Electron affinity, minimum direct gap and ionisation energy for films with (11-20) faces

We calculated the electron affinity, minimum direct gap and ionisation energy of 17 films with (11-20) faces. The method was AM05, and the program was SIESTA. The results are in the table. Before these calculations, the structures were relaxed with PBE.

```
crystal            crystal structure              film  electron affinity (eV)  minimum direct gap (eV)  ionisation energy (eV)
CsMgCl3(11-20)              P6_3/mmc            14.9 Å                     1.5                    5.043                    6.57
Li3LaSeC(11-20)                 P3m1             4.0 Å                     1.8                    0.959                    2.62
Mg4CdSe5(11-20)                  R3m             6.4 Å                     3.3                    2.445                    5.70
In5AsP4(11-20)                   R3m             4.2 Å                     3.3                    2.055                    5.21
Ga2BiP(11-20)                    R3m             4.2 Å                     3.4                    1.556                    4.75
Al2BiAs(11-20)                  P3m1             8.6 Å                     3.4                    1.207                    4.52
ZnCd2Te3(11-20)                 P3m1             6.8 Å                     3.6                    1.714                    5.28
MgCdSe2(11-20)                  P3m1             6.5 Å                     3.6                    2.374                    5.99
Al2InSb3(11-20)                 P3m1             9.0 Å                     3.7                    1.218                    4.62
AlGaSbAs(11-20)                  R3m             8.5 Å                     3.8                    1.004                    4.77
CdZnS2(11-20)                   P3m1             8.0 Å                     3.8                    2.330                    6.14
Ga3B2SbAs4(11-20)                R3m             7.7 Å                     3.9                    1.055                    4.83
Si(11-20)                        R-3  16.5 Å, H-capped                     4.0                    0.341                    4.26
Al3AsP2(11-20)                  P3m1             7.9 Å                     4.1                    1.403                    5.38
Cd4SeS3(11-20)                  P3m1            10.6 Å                     4.2                    1.733                    5.92
AlH3(11-20)                     R-3c             6.7 Å                     4.2                    2.310                    6.25
Al5As3P2(11-20)                  R3m             6.0 Å                     5.0                    0.286                    5.25
```

Ionisation energy and minimum direct gap tended to rise together. A higher ionisation energy usually came with a larger minimum direct gap. Al5As3P2(11-20) went against this. Its ionisation energy was higher than that of Al2BiAs(11-20) (5.25 eV against 4.52 eV). Yet its minimum direct gap was smaller: 0.286 eV against 1.207 eV. The same happened with Al3AsP2(11-20) and In5AsP4(11-20). Al3AsP2(11-20) had a higher ionisation energy (5.38 eV for Al3AsP2(11-20), 5.21 eV for In5AsP4(11-20)). But its minimum direct gap was smaller, at 1.403 eV compared with 2.055 eV. The mean minimum direct gap was 3.287 eV for the 3 crystals that contain magnesium. It was 1.369 eV for all other crystals. The largest minimum direct gap belonged to CsMgCl3(11-20). It came to 5.043 eV. The smallest belonged to Al5As3P2(11-20), at 0.286 eV.